Table of net spin moment per atom and band gap for crystals of two elements

The calculations used r2SCAN as implemented in VASP. They were carried out for 6 crystals of two elements. The table gives the resulting net spin moment per atom and band gap. The crystal structures had been relaxed with r2SCAN+rVV10 before these calculations. Mean atomic masses come from the formulas alone. No calculation was needed for them.

```
crystal           mean atomic mass (u)  net moment per atom (μB)  band gap (eV)
VTe2 (CdI2 type)                 102.0                      0.42           0.00
CrBr3 (R-3)                       72.9                      0.75           1.95
CrCl3 (R-3)                       39.6                      0.75           2.36
ReCl6 (R-3)                       57.0                      0.14           0.00
VS2 (P6_3mc)                      38.4                      0.33           0.00
VTe2 (Pa-3)                      102.0                      1.00           0.46
```

The net spin moment per atom ranges from 0.14 μB for ReCl6 to 1.00 μB for VTe2 (Pa-3). The table shows a tendency. A larger band gap usually comes with a larger net spin moment per atom. Compare CrCl3 with VTe2 (Pa-3). CrCl3 has the larger band gap of the two, 2.36 eV against 0.46 eV. Its net spin moment per atom is still smaller, 0.75 μB against 1.00 μB. This pair is an exception.